For 6 crystals of space group I4mm, the minimum direct gaps were calculated with PBE0 in VASP 6.6.1. The values are given below. Relaxation of the structures had been done with r2SCAN in advance. Mean atomic masses are taken from the formulas, not from the calculations.

```
crystal    mean atomic mass (u)  minimum direct gap (eV)
W3MoO12                      52                    2.141
Sc3AlGaN5                    30                    2.145
HfTiPb3O7                    80                    3.715
Ba3HfTiO7                    63                    4.114
Ca3HfTiO7                    38                    4.335
Sr3HfTiO7                    50                    4.395
```

- The minimum direct gap of Sr3HfTiO7, 4.395 eV, is the largest minimum direct gap in the table. At the other end stands W3MoO12 with 2.141 eV.
- No clear relation between the mean atomic mass and the minimum direct gap is seen in this table.
- Ca3HfTiO7 4.335 eV, Sr3HfTiO7 4.395 eV, Ba3HfTiO7 4.114 eV: one element moves down its group, and the minimum direct gap goes up at some steps and down at others.